Listed here are 19 crystals that contain silver together with their band gaps, which were obtained from PBE0@PBE calculations in GPAW. The geometries used here come from an earlier relaxation with r2SCAN. The column of mean atomic masses is derived from the formulas rather than computed.

| crystal | band gap (eV) | mean atomic mass (u) |
|---|---|---|
| AgCNO (R3m) | 4.19 | 37 |
| Rb2YAgCl6 (Fm-3m) | 6.02 | 58 |
| TaNbAg2O6 (R32) | 4.21 | 59 |
| AgReO4 (I4_1/a) | 4.53 | 60 |
| AlAgSeS (I2_12_12_1) | 3.38 | 61 |
| Cs2AgPCl6 (Fm-3m) | 2.50 | 62 |
| AgAuF4 (I4/mcm) | 3.81 | 63 |
| ZnAg2SnS4 (I-4) | 2.32 | 66 |
| Cs2YAgCl6 (Fm-3m) | 6.22 | 68 |
| Rb2AgBiCl6 (Fm-3m) | 3.55 | 70 |
| Cs2AgSbCl6 (Fm-3m) | 2.98 | 71 |
| AgCl (Cmcm) | 2.52 | 72 |
| AgCl (CsCl type) | 2.68 | 72 |
| GaAgSeS (I2_12_12_1) | 2.51 | 72 |
| AgHgAsS3 (Cc) | 2.75 | 80 |
| Cs2AgSbBr6 (Fm-3m) | 2.29 | 97 |
| Cs2AgSbI6 (Fm-3m) | 1.60 | 126 |
| AgHgAsTe3 (Cc) | 2.02 | 128 |
| Ag2HgI4 (I-4) | 2.92 | 132 |

Crystals with a larger band gap tend to have a lower mean atomic mass. One deviation concerns Ag2HgI4 and ZnAg2SnS4, where the band gap is larger for Ag2HgI4 (2.92 eV, compared with 2.32 eV for ZnAg2SnS4) but the mean atomic mass of Ag2HgI4 (132 u) is higher than that of ZnAg2SnS4 (66 u).